Crystals of four elements: Poisson's ratio, elastic constant C13 and bulk modulus

For 16 crystals of four elements, the table gives Poisson's ratio, elastic constant C13 and bulk modulus. Everything in it was computed with PET-OMAD-S in UPET. The mean atomic mass column comes straight from the formula, not from the calculations.

| crystal | Poisson's ratio | mean atomic mass (u) | C13 (GPa) | bulk modulus (GPa) |
|---|---|---|---|---|
| ZrNb2Mo3N6 (P3m1) | 0.258 | 54.1 | 191.6 | 304.10 |
| Zr2HfC2N (P3m1) | 0.219 | 66.5 | 138.4 | 229.76 |
| Ga5SbAs2P2 (R3m) | 0.267 | 68.2 | 33.9 | 64.90 |
| Hf3TiCN3 (P4mm) | 0.229 | 79.7 | 98.5 | 248.39 |
| TaNb2CN2 (P-6m2) | 0.251 | 67.8 | 158.5 | 290.23 |
| SrHfC3N6 (R3) | 0.274 | 35.1 | 18.0 | 36.00 |
| MgAg2SnS4 (I-42m) | 0.360 | 60.9 | 49.7 | 56.81 |
| MgCd2Te2S (I-4m2) | 0.368 | 89.4 | 37.8 | 43.32 |
| TiTaAl5Mo (P4/mmm) | 0.277 | 57.5 | 84.3 | 126.86 |
| CaZrPN (R3m) | 0.258 | 44.1 | 76.3 | 116.79 |
| Cd2HgTeS2 (P3m1) | 0.378 | 102.9 | 37.2 | 51.13 |
| GaAg2BS4 (I-4) | 0.377 | 53.1 | 69.8 | 82.19 |
| HfWCN (P3m1) | 0.249 | 97.1 | 154.8 | 286.27 |
| Ge2SnSe2S (P3m1) | 0.266 | 75.7 | 35.0 | 45.97 |
| Si4Ge3Sn2C3 (P3m1) | 0.271 | 50.3 | 52.3 | 101.54 |
| YCuAsP (P4/nmm) | 0.262 | 64.6 | 58.8 | 103.66 |

- As a rule, a higher Poisson's ratio goes along with a lower bulk modulus in this table, though it doesn't hold for every pair.
- It doesn't hold for ZrNb2Mo3N6 and Zr2HfC2N. With 0.258 against 0.219, ZrNb2Mo3N6 has the higher Poisson's ratio of the two, yet its bulk modulus (304.10 GPa) is higher than that of Zr2HfC2N (229.76 GPa).
- TiTaAl5Mo and Ge2SnSe2S are another exception: TiTaAl5Mo has the higher Poisson's ratio (0.277 against 0.266), but its bulk modulus is higher (126.86 GPa against 45.97 GPa).
- Taking the 5 crystals that contain sulfur as one group, their mean Poisson's ratio is 0.350, while the other crystals average 0.256.
- The Poisson's ratio ranges from 0.219 for Zr2HfC2N up to 0.378 for Cd2HgTeS2.
- Compare ZrNb2Mo3N6 (Poisson's ratio 0.258, bulk modulus 304.10 GPa) with YCuAsP (Poisson's ratio 0.262, bulk modulus 103.66 GPa): close in the first, clearly apart in the second.

Whether each of these crystals can actually be made isn't something these calculations reveal, and some of them exist only on paper.